Table of effective electron mass, volume per atom and longitudinal speed of sound for crystals that contain strontium

The following 6 crystals that contain strontium were calculated with r2SCAN+D3(BJ). The program was VASP 6.6.1. The table shows their effective electron mass, volume per atom and longitudinal speed of sound.

```
crystal         structure  electron mass (mₑ)  volume per atom (Å³)  longitudinal speed of sound (km/s)
SrCaH4             P4/mmm                0.53                 14.73                                5.71
SrS             rock salt                0.41                 27.19                                5.31
Sr4SeS3             Pm-3m                0.40                 28.01                                5.04
Sr4Se3S             Pm-3m                0.39                 29.60                                4.59
SrSe            rock salt                0.39                 30.37                                4.40
SrSnO3   cubic perovskite                0.23                 13.31                                7.04
```

- If we arrange the crystals by increasing longitudinal speed of sound, they fall in order of decreasing volume per atom. This holds for every entry.
- Consider the 3 crystals that contain selenium. Their mean longitudinal speed of sound is 4.68 km/s. The remaining crystals average 6.02 km/s.
- Of all entries, SrSnO3 has the highest longitudinal speed of sound (7.04 km/s). At the other end stands SrSe, with 4.40 km/s.